**Summary of maximum shift of a host atom and defect formation energy for point defects in crystals that contain aluminium**

Listed here are 10 point defects in crystals that contain aluminium with their maximum shift of a host atom and defect formation energy, all calculated at the MACE-MPA-0 level using MACE.

| crystal | crystal structure | defect | max. shift of a host atom (Å) | defect formation energy (eV) |
|---|---|---|---|---|
| InAlN2 | Cm | Al vacancy (site 2 of 3), cell of 35 atoms | 0.4 | 8.31 |
| YAlIn2O6 | R3 | O vacancy (site 2 of 2), cell of 39 atoms | 0.3 | 4.74 |
| Mg2Al3InO8 | R-3m | In-on-Al antisite, cell of 28 atoms | 0.2 | 4.49 |
| Zn2Al3GaO8 | Cm | O vacancy (site 7 of 8), cell of 27 atoms | 0.3 | 4.29 |
| GaAl3N4 | Pm-3m | Ga-on-Al antisite, cell of 32 atoms | 0.0 | 2.54 |
| Al2BAs3 | P3m1 | Al vacancy (site 1 of 2), cell of 23 atoms | 0.3 | 2.19 |
| ScAlN2 | R3m | Al interstitial, cell of 29 atoms | 0.2 | 1.86 |
| Al3Co2Ni | P-3m1 | Co-on-Al antisite (next to 6 Co and 2 Ni), cell of 36 atoms | 0.0 | 1.59 |
| MgAl2 | P-3m1 | Al vacancy, cell of 26 atoms | 0.1 | 0.73 |
| Zn3Al5Au4 | P-42m | O interstitial, cell of 25 atoms | 0.9 | -2.40 |

Knowing the maximum shift of a host atom of a crystal here says little about its defect formation energy. All defects are neutral, with energies given for atoms exchanged with the pure elements.